We ran PBE+U calculations in GPAW for 8 crystals of space group Cmcm, and the table shows the resulting band gaps. We started from structures that had been relaxed with PBE. No calculation was needed for the mean atomic mass, because it is set by the formula of each crystal.

```
crystal	mean atomic mass (u)	band gap (eV)
MnSO4	25.17	3.6
FeSO4	25.32	3.5
NaCrF3	26.40	2.4
Fe2OF3	30.78	0.0
LiTaO3	47.18	3.7
KTaO3	53.61	4.1
TaCuO3	58.50	2.0
TaAgO3	67.36	1.7
```

Of all entries, Fe2OF3 has the smallest band gap and KTaO3 the largest, at 0.0 eV and 4.1 eV respectively. We see no clear connection between band gap and mean atomic mass across these crystals.